## Crystals of four elements, calculated Poisson's ratio and shear modulus

For 11 crystals of four elements we calculated the Poisson's ratio and shear modulus with MACE-MPA-0 in MACE. The values are set out in the following table.

```
crystal      structure  Poisson's ratio  shear modulus (GPa)
Zn3Cd3SeS5        P3m1           0.3359                   20
In3AgSe2N2       P-4m2           0.3609                   22
Al3CuP2S2        P-4m2           0.3219                   34
HfFeCoNi          Pmm2           0.3647                   45
MnZnAlCu          P4mm           0.3118                   52
TiRuPb2O6       P4/mmm           0.3324                   67
Na2Al3AgO6        C2/c           0.2935                   69
Al3BP2N2         P-4m2           0.2645                   70
Ti3Co3SiGe2        P-6           0.3243                   72
YAl6GaN8          C2/m           0.2449                  135
LuSc2InN4         P2/m           0.2025                  137
```

Of the crystals listed, HfFeCoNi has the highest Poisson's ratio (0.3647) and LuSc2InN4 the lowest (0.2025). Crystals whose Poisson's ratio is higher mostly show a lower shear modulus.

Compare HfFeCoNi with Zn3Cd3SeS5: Poisson's ratio 0.3647 against 0.3359, shear modulus 45 GPa against 20 GPa. Here the higher Poisson's ratio comes with a higher shear modulus, contrary to the tendency. The comparison of TiRuPb2O6 with Al3CuP2S2 also runs counter to the pattern. The Poisson's ratio is higher for TiRuPb2O6 (0.3324 against 0.3219), whereas the shear modulus of TiRuPb2O6 is higher (67 GPa against 34 GPa). The 4 crystals that contain nitrogen have a mean Poisson's ratio of 0.2682, against 0.3264 for the remainder.